### Crystals that contain indium: formation energy, effective electron mass and effective hole mass

The table lists the formation energy, effective electron mass and effective hole mass of 14 crystals that contain indium, all calculated with r2SCAN in VASP.

| crystal | formation energy (eV/atom) | electron mass (mₑ) | hole mass (mₑ) |
|---|---|---|---|
| AlGa6InSb8 (F-43m) | -0.22 | 0.03 | 0.06 |
| In3AsP2 (Cm) | -0.37 | 0.06 | 0.16 |
| Ga4In2As3P3 (Cm) | -0.43 | 0.08 | 0.16 |
| Al2Ga3InAs6 (P3m1) | -0.48 | 0.09 | 0.22 |
| In2CdSeS3 (P1) | -0.76 | 0.20 | 0.47 |
| Sc3Al3In5BN12 (P31m) | -0.89 | 0.20 | 0.85 |
| Al2Ga2InN5 (R3m) | -0.89 | 0.21 | 0.68 |
| InAlN2 (Pna2_1) | -0.90 | 0.22 | 0.56 |
| ScAlInN3 (Imm2) | -1.07 | 0.56 | 0.56 |
| In2CoAg3O6 (C2/m) | -1.15 | 0.41 | 1.02 |
| YSc4AlIn2N8 (C2/m) | -1.42 | 0.42 | 0.52 |
| Y2Sc2InN5 (Immm) | -1.63 | 0.35 | 0.44 |
| Y3Sc2InN6 (P-3m1) | -1.71 | 0.37 | 0.64 |
| AlInCu2O4 (P2/m) | -1.78 | 0.57 | 1.16 |

- The effective electron mass and the formation energy broadly run against each other: crystals whose effective electron mass is larger mostly have a lower formation energy.
- The tendency fails for ScAlInN3 relative to Y2Sc2InN5: the effective electron mass is larger for ScAlInN3 (0.56 mₑ, as against 0.35 mₑ), whereas the formation energy is higher (-1.07 eV/atom, as against -1.63 eV/atom).
- ScAlInN3 and AlInCu2O4 have almost the same effective electron mass (0.56 mₑ and 0.57 mₑ) but a clearly different formation energy (-1.07 eV/atom and -1.78 eV/atom).